Crystals of four elements: effective electron mass, mean nearest-neighbour distance and band gap

Listed here are 10 crystals of four elements with their effective electron mass, mean nearest-neighbour distance and band gap, each obtained from a PBE+D4 calculation in CP2K 2026.2.

| crystal | electron mass (mₑ) | mean nearest-neighbour distance (Å) | band gap (eV) |
|---|---|---|---|
| Al3Ga2InP6 (Cm) | 0.25 | 2.369 | 1.474 |
| AlGa2Sb2P (I-4m2) | 0.18 | 2.535 | 0.483 |
| Al2InSb2As (P3m1) | 0.04 | 2.594 | 0.321 |
| MgZn2Se2S (I-4m2) | 0.14 | 2.431 | 1.804 |
| Rb2CaH2Cl2 (P4/mmm) | 0.90 | 2.703 | 3.765 |
| ZnCd3Te2Se2 (Cmm2) | 0.06 | 2.605 | 0.503 |
| Mg3CdSe2S2 (Cm) | 0.21 | 2.483 | 2.230 |
| NaSrIn3P4 (P-43m) | 0.05 | 2.664 | 0.336 |
| Zn3HgSe2S2 (P3m1) | 0.09 | 2.418 | 0.725 |
| AlGaAg2O4 (Pc) | 0.28 | 1.929 | 0.525 |

Ranked by effective electron mass, Rb2CaH2Cl2 stands at the top with 0.90 mₑ and Al2InSb2As at the bottom with 0.04 mₑ. As a rule, a larger effective electron mass goes along with a larger band gap in this table. For AlGaAg2O4 and MgZn2Se2S, things go the other way: AlGaAg2O4 leads in effective electron mass with 0.28 mₑ against 0.14 mₑ, but its band gap is smaller, at 0.525 eV compared with 1.804 eV.